**Computed electronic permittivity, Young's modulus and birefringence for crystals of space group R3**

The table lists the electronic permittivity, Young's modulus and birefringence of 13 crystals of space group R3, calculated with PBEsol in VASP 6.6.1.

```
crystal     electronic relative permittivity  Young's modulus (GPa)  birefringence, extraordinary less ordinary index
HfTiCd2O6                                5.9                 197.66                                             −0.08
Ti2ZnCdO6                                5.8                 145.95                                             −0.22
ScAl2BiO6                                5.3                 242.53                                             −0.02
Si3Ge3N8                                 5.2                 308.81                                              0.01
Al5GaN6                                  4.7                 294.51                                              0.05
Li2TaSbO6                                4.6                 252.68                                              0.05
Y2GaInO6                                 4.5                 168.62                                             −0.07
Ca2TiSnO6                                4.4                 155.49                                             −0.19
ZnCdSiGeO6                               4.3                 156.61                                              0.01
LuAlGa2O6                                4.1                 223.32                                             −0.03
MgCdGe2O6                                4.1                 195.35                                             −0.07
Lu2AlGaO6                                4.1                 216.62                                             −0.06
KNaSb2O6                                 3.2                  81.80                                             −0.21
```

A higher birefringence is, for most entries, accompanied by a higher Young's modulus. Compared with Lu2AlGaO6, ZnCdSiGeO6 combines a higher birefringence (0.01 versus -0.06) with a lower Young's modulus (156.61 GPa versus 216.62 GPa), contrary to the tendency stated above. The mean Young's modulus is 244.25 GPa for the 4 crystals that contain aluminium and 184.77 GPa for all other crystals in the table.